## Crystals that contain nitrogen: net spin moment per atom and volume per atom

This report covers 14 crystals that contain nitrogen. Their net spin moment per atom and volume per atom were obtained from PBE+U calculations carried out with VASP.

```json
[
  {"crystal": "LiFeNO4", "structure": "P2_12_12_1", "net moment per atom (μB)": 0.00, "volume per atom (Å³)": 9.66},
  {"crystal": "Gd4Se3N2", "structure": "Pnnm", "net moment per atom (μB)": 0.00, "volume per atom (Å³)": 23.38},
  {"crystal": "Ni2N2O7", "structure": "C2/m", "net moment per atom (μB)": 0.00, "volume per atom (Å³)": 9.48},
  {"crystal": "Eu3Si6N4O9", "structure": "P3", "net moment per atom (μB)": 0.95, "volume per atom (Å³)": 13.53},
  {"crystal": "NaNiNO4", "structure": "Pnma", "net moment per atom (μB)": 0.29, "volume per atom (Å³)": 12.96},
  {"crystal": "Gd2Ge3N4O3", "structure": "P-42_1m", "net moment per atom (μB)": 1.17, "volume per atom (Å³)": 13.65},
  {"crystal": "V2CuN2O10", "structure": "P2_1/c", "net moment per atom (μB)": 0.00, "volume per atom (Å³)": 14.27},
  {"crystal": "Eu2Ge5N8", "structure": "Pmn2_1", "net moment per atom (μB)": 0.93, "volume per atom (Å³)": 14.35},
  {"crystal": "Gd2Si3N4O3", "structure": "P-42_1m", "net moment per atom (μB)": 1.17, "volume per atom (Å³)": 12.33},
  {"crystal": "Ba5Ni4NO13", "structure": "Pm", "net moment per atom (μB)": 0.22, "volume per atom (Å³)": 14.68},
  {"crystal": "Mn3NF12", "structure": "Im-3m", "net moment per atom (μB)": 0.75, "volume per atom (Å³)": 13.96},
  {"crystal": "GdBN2", "structure": "R-3c", "net moment per atom (μB)": 0.00, "volume per atom (Å³)": 11.70},
  {"crystal": "Ba8EuB6N12", "structure": "Pm-3m", "net moment per atom (μB)": 0.26, "volume per atom (Å³)": 18.96},
  {"crystal": "Co2BiNO6", "structure": "Cmcm", "net moment per atom (μB)": 0.00, "volume per atom (Å³)": 11.97}
]
```

The volume per atom spans the range from 9.48 Å³ for Ni2N2O7 to 23.38 Å³ for Gd4Se3N2. For this set of crystals there is no obvious connection between the volume per atom and the net spin moment per atom. Of the crystals in the table, 9 contain oxygen. Their mean volume per atom is 12.50 Å³, while the others have a mean of 16.47 Å³. A similar volume per atom does not mean a similar net spin moment per atom. V2CuN2O10 and Eu2Ge5N8 have 14.27 Å³ and 14.35 Å³ for the volume per atom, but 0.00 μB and 0.93 μB for the net spin moment per atom.